# Films with (001) faces: calculated surface energy and mean nearest-neighbour distance

Using SevenNet-0+D3(BJ) within SevenNet 0.13.0, we calculated the surface energy and mean nearest-neighbour distance of 11 films with (001) faces. The results are collected in the table.

```
crystal,crystal structure,film,surface energy (J/m²),mean nearest-neighbour distance (Å)
RhAsTe(001),P2_13,12.3 Å,1.051,2.49
CoSi(001),P2_13,6.6 Å,2.102,2.29
ZrSO(001),P2_13,11.3 Å,1.664,2.21
MgO(001),rock salt,12.5 Å,1.307,2.10
ZrO2(001),I4_1/amd,8.1 Å,1.319,2.09
SnO2(001),rutile,8.0 Å,2.027,2.02
MgZr2O5(001),Cmcm,5.2 Å,1.714,1.96
ScNbO4(001),P2/c,5.1 Å,1.288,1.92
ScVO4(001),I4_1/a,10.6 Å,0.715,1.82
TiSiO4(001),P2/c,4.5 Å,1.387,1.74
SiO2(001),C2/c,13.7 Å,2.216,1.60
```

A comparison of the mean nearest-neighbour distance with the surface energy yields no discernible pattern across this set. Of all entries, RhAsTe(001) shows the largest mean nearest-neighbour distance, 2.49 Å, whereas the mean nearest-neighbour distance of SiO2(001), 1.60 Å, is the smallest.